## Elastic constant C44 and density of crystals that contain silicon, calculated values

The table below gives the elastic constant C44 and density of 12 crystals that contain silicon, as calculated with rigid-ion Morse in LAMMPS 22 Jul 2025.

```
crystal,structure,C44 (GPa),density (g/cm³)
Mg4SiSnO8,P3m1,20.9,3.8
TiSiO4,P-3m1,28.3,1.9
TiSi2SnO8,P-4m2,36.1,2.3
MgSiO3,R32,46.2,3.7
Sr2SiO4,I4/mmm,51.5,5.1
ZnSiO3,R-3,64.4,5.2
SiO2,P4_12_12,69.6,2.5
Zr2SiGeO8,I-4m2,74.9,5.0
MgZn2SiO5,P4/nmm,95.4,4.6
TiZn4SiO8,F-43m,109.1,5.5
SiO2,rutile,129.3,4.0
BaSiO3,cubic perovskite,188.7,6.2
```

The highest elastic constant C44 in the table belongs to BaSiO3 (188.7 GPa). The lowest is that of Mg4SiSnO8 (20.9 GPa). As a rule, the density and the elastic constant C44 rise together in this table, although individual crystals may depart from this. An exception is found in ZnSiO3 and SiO2 (rutile). The density of ZnSiO3 is higher (5.2 g/cm³ against 4.0 g/cm³), but its elastic constant C44, at 64.4 GPa, is lower than that of SiO2 (rutile), at 129.3 GPa.